For 17 niobium-doped crystals that contain oxygen, the substitution energy and distance to the site's neighbours were calculated at the PBEsol level using VASP. The results are collected in the following table.

<table>
<tr><th>crystal</th><th>crystal structure</th><th>defect</th><th>substitution energy (eV)</th><th>mean distance to neighbours (Å)</th></tr>
<tr><td>TaCrO4</td><td>Cmmm</td><td>Nb-doped, cell of 24 atoms</td><td>0.5</td><td>1.992</td></tr>
<tr><td>IrO2</td><td>Pa-3</td><td>Nb-doped, cell of 24 atoms</td><td>-5.7</td><td>2.023</td></tr>
<tr><td>ZrO2</td><td>Pca2_1</td><td>Nb-doped, cell of 24 atoms</td><td>3.3</td><td>2.108</td></tr>
<tr><td>W3MoO12</td><td>P4</td><td>Nb-doped, cell of 32 atoms</td><td>0.1</td><td>1.922</td></tr>
<tr><td>HfTiO4</td><td>Pmc2_1</td><td>Nb-doped, cell of 24 atoms</td><td>1.6</td><td>1.942</td></tr>
<tr><td>LaYTa2O8</td><td>C2</td><td>Nb-doped, cell of 24 atoms</td><td>0.4</td><td>1.898</td></tr>
<tr><td>HfSiO4</td><td>I4_1/amd</td><td>Nb-doped, cell of 36 atoms</td><td>4.1</td><td>2.159</td></tr>
<tr><td>TiVO4</td><td>Cmmm</td><td>Nb-doped, cell of 24 atoms</td><td>-1.3</td><td>1.977</td></tr>
<tr><td>GeSn3O8</td><td>Cmmm</td><td>Nb-doped, cell of 24 atoms</td><td>-2.5</td><td>2.017</td></tr>
<tr><td>BaSnO3</td><td>cubic perovskite</td><td>Nb-doped, cell of 35 atoms</td><td>-3.7</td><td>1.994</td></tr>
<tr><td>ZrTiPb2O6</td><td>P4mm</td><td>Nb-doped, cell of 40 atoms</td><td>2.0</td><td>1.945</td></tr>
<tr><td>SrTiO3</td><td>cubic perovskite</td><td>Nb-doped, cell of 35 atoms</td><td>1.1</td><td>1.970</td></tr>
<tr><td>ZrWCO</td><td>R3m</td><td>Nb-doped, cell of 28 atoms</td><td>1.0</td><td>2.198</td></tr>
<tr><td>Na2WSnO6</td><td>R-3</td><td>Nb-doped, cell of 40 atoms</td><td>0.3</td><td>1.964</td></tr>
<tr><td>HfZn2GeO6</td><td>R3</td><td>Nb-doped, cell of 40 atoms</td><td>-1.7</td><td>2.024</td></tr>
<tr><td>ZrHf2SnO8</td><td>Pmmm</td><td>Nb-doped, cell of 24 atoms</td><td>3.4</td><td>2.037</td></tr>
<tr><td>Zr3HfO8</td><td>P-4m2</td><td>Nb-doped, cell of 48 atoms</td><td>3.3</td><td>1.999</td></tr>
</table>

Within this set, the distance to the site's neighbours does not follow the substitution energy in any clear way. The distance to the site's neighbours ranges from 1.898 Å for Nb-doped LaYTa2O8 to 2.198 Å for Nb-doped ZrWCO.

All defects are taken as neutral. Their energies are given for exchange of atoms with the pure elements.